# Computed density and maximum zone-centre phonon frequency without LO shift for a set of crystals that contain molybdenum

For 18 crystals that contain molybdenum, the density and maximum zone-centre phonon frequency without LO shift were calculated with CHGNet 0.3.0 in the chgnet package and are given in the table.

```
crystal	structure	density (g/cm³)	max. phonon at Γ, no LO shift (cm⁻¹)
WMoO5	Amm2	6.00	784.31
Hf2TiMoO8	P2	6.50	698.54
Mo2C	Pbcn	8.95	536.55
Nb2MoO8	Cmm2	4.22	846.36
Mg2TaMoO6	R3	6.04	682.91
MoGe2	I4/mmm	8.63	177.87
NbMoO5	Amm2	4.50	699.05
Al2MoO6	P4_2/mnm	4.55	742.92
Hf2TiMoO8	Cm	6.22	779.54
IrMo3	Pm-3n	12.88	171.27
MoSnO4	Pmn2_1	6.22	591.93
Li2MoSnO6	R3	4.56	683.67
In6MoO12	R-3	6.69	766.71
HfTiMo2O8	P2/m	6.31	647.54
NbMoO5	I4mm	3.34	886.87
HfMoO5	I4mm	4.33	912.72
MgZnMo2O8	P2	4.96	789.30
ZrMoO5	I4mm	3.17	897.61
```

Density and maximum zone-centre phonon frequency without LO shift tend to move in opposite directions in this table. In6MoO12 goes against this: its density is higher than that of Mg2TaMoO6 (6.69 g/cm³ against 6.04 g/cm³), yet its maximum zone-centre phonon frequency without LO shift is higher (766.71 cm⁻¹ against 682.91 cm⁻¹). Maximum zone-centre phonon frequency without LO shift ranges from 171.27 cm⁻¹ for IrMo3 to 912.72 cm⁻¹ for HfMoO5.